## Longitudinal speed of sound, transverse speed of sound, Young's modulus and elastic constant C12 across a set of crystals of space group I4/mmm

The table below lists the longitudinal speed of sound, transverse speed of sound, Young's modulus and elastic constant C12 of 14 crystals of space group I4/mmm, all calculated with MACE-MPA-0 in MACE.

```
crystal	longitudinal speed of sound (km/s)	transverse speed of sound (km/s)	Young's modulus (GPa)	C12 (GPa)
Al2Fe	7.43	4.5	237	115
Zr2MoN3	7.30	3.7	271	240
Co3Ni	6.44	3.6	293	167
W2MoN3	6.20	2.6	248	430
MnCo5Ni2	6.08	3.4	258	77
Al6Cu2Ru	5.88	3.0	105	59
La2CoO4	5.47	2.8	147	68
Fe5Cu3	5.35	2.7	153	63
TaW2	5.21	2.6	333	217
K2SrSb2O7	5.13	3.2	114	36
Ba3Ga2O6	5.01	2.7	112	101
Fe2Co3Pt2	4.97	2.6	225	70
SrMnIn2	3.07	1.7	43	18
NaIn2	2.60	1.3	24	14
```

Of the crystals in the table, TaW2 has the highest Young's modulus, 333 GPa, and NaIn2 has the lowest, 24 GPa. In most cases, the crystal with the higher Young's modulus also has the higher elastic constant C12. The tendency does not hold for Co3Ni and W2MoN3. The Young's modulus of Co3Ni is higher, 293 GPa against 248 GPa, but its elastic constant C12, 167 GPa, is lower than that of W2MoN3, 430 GPa.